Listed below are 10 films with (11-20) faces together with their band gap and electron affinity, each obtained from a PBE+D3(BJ) calculation in VASP 6.6.1. Each structure had already been relaxed with PBEsol, and these calculations were performed on the resulting geometries.

\begin{tabular}{lrrrr}
\hline
crystal & crystal structure & film & band gap (eV) & electron affinity (eV) \\
\hline
MgSnN2(11-20) & R3m & 5.1 Å & 0.15 & 4.738 \\
Ga3SbAs2(11-20) & P3m1 & 6.2 Å & 0.15 & 4.685 \\
GaInSbAs(11-20) & R3m & 6.5 Å & 0.21 & 4.512 \\
CuCl(11-20) & wurtzite & 7.4 Å & 1.41 & 3.896 \\
Al2SbP(11-20) & P3m1 & 8.2 Å & 1.27 & 3.836 \\
AlInAsP(11-20) & P3m1 & 8.1 Å & 1.48 & 3.828 \\
Zn3SeS2(11-20) & P3m1 & 5.8 Å & 2.25 & 3.587 \\
Mg2BrCl3(11-20) & P-6m2 & 8.6 Å & 3.15 & 3.483 \\
Na3LiS4(11-20) & P-6m2 & 10.8 Å & 1.17 & 3.026 \\
SnC(11-20) & wurtzite & 7.1 Å, H-capped & 2.60 & 2.174 \\
\hline
\end{tabular}

Splitting the table, the 3 entries that contain antimony average 0.54 eV in band gap, compared with 1.74 eV for the others. The band gap and the electron affinity broadly move in opposite directions: entries whose band gap is larger mostly have an electron affinity that is smaller. An exception is AlInAsP(11-20) compared with Na3LiS4(11-20): although the band gap of AlInAsP(11-20) is larger (1.48 eV against 1.17 eV), its electron affinity is larger (3.828 eV against 3.026 eV).